The following table reports calculated values of the electronic permittivity and minimum direct gap for 7 crystals of space group I4_1md, obtained at the PBE level in VASP.

| crystal | electronic relative permittivity | minimum direct gap (eV) |
|---|---|---|
| Ba2O3 | 3.999 | 3.2 |
| HfSiO4 | 4.321 | 3.2 |
| Y2TeS2 | 4.692 | 1.9 |
| NaLuSeS | 6.094 | 2.0 |
| HfTiO4 | 6.118 | 2.4 |
| TiGeO4 | 6.287 | 1.3 |
| B2TeS2 | 8.278 | 1.8 |

Taken together, the entries show the minimum direct gap falling as the electronic permittivity grows in most cases, so that a higher electronic permittivity mostly goes with a smaller minimum direct gap. A counterexample is provided by HfTiO4, whose electronic permittivity is higher than that of Y2TeS2 (6.118 against 4.692) while its minimum direct gap is larger (2.4 eV against 1.9 eV). Averaged over the 3 crystals that contain sulfur, the minimum direct gap is 1.9 eV, while the other crystals average 2.5 eV.